Calculations with PET-OMAD-S in UPET 0.3.1 gave the shear modulus, longitudinal speed of sound and lattice parameter a of 10 crystals of space group Pm-3m that contain phosphorus, which are collected in this table.

```
crystal  shear modulus (GPa)  longitudinal speed of sound (km/s)  a (Å)
Al4P3N                  63.1                                 8.4  4.849
Sc4AsP3                 56.4                                 6.4  5.291
Sc4As3P                 52.4                                 5.9  5.374
LaSc3P4                 40.9                                 5.6  5.485
Y4SbP3                  50.5                                 5.6  5.752
Y4AsP3                  51.8                                 5.5  5.642
La4P3N                  29.1                                 4.8  5.851
La4SbP3                 17.3                                 4.2  6.129
La4AsP3                 17.7                                 3.9  6.038
La4PTe3                 14.3                                 3.4  6.293
```

Crystals with a higher shear modulus mostly had a smaller lattice parameter a. The tendency did not hold for Y4SbP3 and LaSc3P4. Y4SbP3 had a shear modulus of 50.5 GPa and a lattice parameter a of 5.752 Å, while LaSc3P4 had 40.9 GPa and 5.485 Å, so the higher shear modulus came with the larger lattice parameter a. The calculated shear modulus was highest for Al4P3N (63.1 GPa) and lowest for La4PTe3 (14.3 GPa).